### Computed transverse speed of sound, minimum optical phonon frequency and elastic constant C44 in crystals of space group P4/mmm

For 16 crystals of space group P4/mmm, the transverse speed of sound, minimum optical phonon frequency and elastic constant C44 were calculated with PBE, using VASP. The values are collected below.

```
crystal    transverse speed of sound (km/s)  min. optical phonon at Γ (cm⁻¹)  C44 (GPa)
Pt2SiGe                                1.07                              -61         16
La2ZnAu                                1.59                               58         24
NaScPd2                                1.91                               85         27
SnPbTeS                                2.01                             -128         16
Y2ZnRh                                 2.12                               91         31
MgSnTe2                                2.16                               41         17
NaAgO                                  2.38                               57         17
TiAlIr2                                2.85                               90        100
Ba2TaInO6                              3.25                             -151         70
TiRu2Mo                                3.26                              127        110
NbCoRu2                                3.37                              134        170
YInN2                                  3.80                              111        104
RbNaTa2O6                              3.82                              -87         69
TaMoC2                                 4.04                              138        150
ScInN2                                 4.20                              145        126
YSc2AlN4                               5.41                             -213        145
```

The highest transverse speed of sound in the set belongs to YSc2AlN4 at 5.41 km/s, the lowest to Pt2SiGe at 1.07 km/s. In most cases a crystal whose transverse speed of sound is higher than another's also has an elastic constant C44 that is higher. One case against the tendency: RbNaTa2O6 has a transverse speed of sound of 3.82 km/s and TiRu2Mo one of 3.26 km/s, but the elastic constant C44 of RbNaTa2O6 (69 GPa) is lower than that of TiRu2Mo (110 GPa). The tendency also breaks for ScInN2 and NbCoRu2. The transverse speed of sound is higher for ScInN2 (4.20 km/s) than for NbCoRu2 (3.37 km/s), yet the elastic constant C44 is lower for ScInN2 (126 GPa) than for NbCoRu2 (170 GPa). In the table of phonon frequencies, a negative value stands for an imaginary frequency. Where one appears, the structure is not stable in this form.